Here we have 12 crystals that contain copper. For each one the table gives the formation energy and mean nearest-neighbour distance. These are calculated values, from SevenNet-l3i5 runs in SevenNet.

```
crystal      structure  formation energy (eV/atom)  mean nearest-neighbour distance (Å)
BaCu3Ru4O12       Im-3                      -1.008                               2.0046
Co6Cu             Cmcm                       0.168                               2.3218
Al7Co4Cu3         P3m1                      -0.087                               2.4787
Tl2Cd2CuO6      I4/mmm                      -0.609                               2.0870
YCu4Au           F-43m                      -0.342                               2.6569
Cd3CuSn2O8          Pm                      -1.188                               2.1345
AlIn2Cu3O6       P-3m1                      -1.373                               1.9219
Cu3Au7              C2                       0.013                               2.7056
GdCu5           P6/mmm                      -0.195                               2.5806
CuF             I4/mmm                      -0.954                               2.1876
Al2InCuO4        P-6m2                      -2.082                               1.9659
Y3GaCu4O8         C2/m                      -2.062                               1.9283
```

In this set, Co6Cu has the highest formation energy: 0.168 eV/atom. Al2InCuO4 lies at the other end, with -2.082 eV/atom. The formation energy and the mean nearest-neighbour distance tend to rise together in this table. A crystal with a higher formation energy will most often have a larger mean nearest-neighbour distance. A few may break the pattern. Not every pair follows the trend. For Co6Cu the formation energy is 0.168 eV/atom and the mean nearest-neighbour distance is 2.3218 Å. For YCu4Au they are -0.342 eV/atom and 2.6569 Å. So Co6Cu has the higher formation energy, but its mean nearest-neighbour distance is smaller. The mean formation energy is -1.387 eV/atom for the 6 crystals that contain oxygen. It is -0.233 eV/atom for the others in the table.